## Computed outward shift of the neighbours and maximum shift of a host atom of point defects in crystals that contain selenium

The following table summarizes calculated outward shift of the neighbours and maximum shift of a host atom for 12 point defects in crystals that contain selenium. The calculations employed Stillinger-Weber as implemented in LAMMPS.

```
crystal       crystal structure                                                                      defect  mean outward shift of neighbours (Å)  max. shift of a host atom (Å)
Cd5SeS4                     R3m                            Se-on-S antisite (site 2 of 4), cell of 30 atoms                                  0.06                           0.06
Zn4TeSe3                  P-43m                                         Se-on-Te antisite, cell of 32 atoms                                 −0.13                           0.13
Cd5Te2SeS2                  R3m                           Se-on-Te antisite (site 1 of 2), cell of 30 atoms                                 −0.12                           0.13
Zn4TeSe2S                 P-42m                                          Se-on-S antisite, cell of 32 atoms                                  0.08                           0.08
Cd3Hg3Se4S2                P3m1                                  Hg vacancy (site 1 of 3), cell of 35 atoms                                  0.05                           0.07
Zn2CdSe3                   P3m1                        Se vacancy (next to 3 Cd and 1 Zn), cell of 23 atoms                                 −0.07                           0.09
ZnHgSe2                    P3m1                                  Zn vacancy (site 3 of 3), cell of 35 atoms                                 −0.38                           0.39
ZnCdSe2                   P-4m2  Cd-on-Zn antisite, +3% biaxial strain in the (001) plane, cell of 32 atoms                                  0.11                           0.12
Zn2TeSe                   P-4m2                                         Se-on-Te antisite, cell of 32 atoms                                 −0.13                           0.13
Cd5TeSeS3                   R3m                                  Cd vacancy (site 4 of 5), cell of 29 atoms                                  0.05                           0.07
Cd4Te2SeS                   R3m                                          S-on-Se antisite, cell of 32 atoms                                 −0.06                           0.07
Zn4Cd2Te3Se3               P3m1                                  Zn vacancy (site 1 of 4), cell of 35 atoms                                 −0.39                           0.41
```

The largest maximum shift of a host atom in the table, 0.41 Å, belongs to the Zn vacancy in Zn4Cd2Te3Se3, and the smallest, 0.06 Å, to the Se-on-S antisite in Cd5SeS4. In general, the maximum shift of a host atom is smaller where the outward shift of the neighbours is larger, although the relation is not strict.

A counterexample is given by the Cd-on-Zn antisite in ZnCdSe2 and the S-on-Se antisite in Cd4Te2SeS. With an outward shift of the neighbours of 0.11 Å, the Cd-on-Zn antisite in ZnCdSe2 exceeds the S-on-Se antisite in Cd4Te2SeS (−0.06 Å) in this respect, but its maximum shift of a host atom, 0.12 Å, is larger than the 0.07 Å found for the S-on-Se antisite in Cd4Te2SeS. The 6 crystals that contain sulfur have a mean maximum shift of a host atom of 0.08 Å, compared with 0.21 Å for the remaining entries.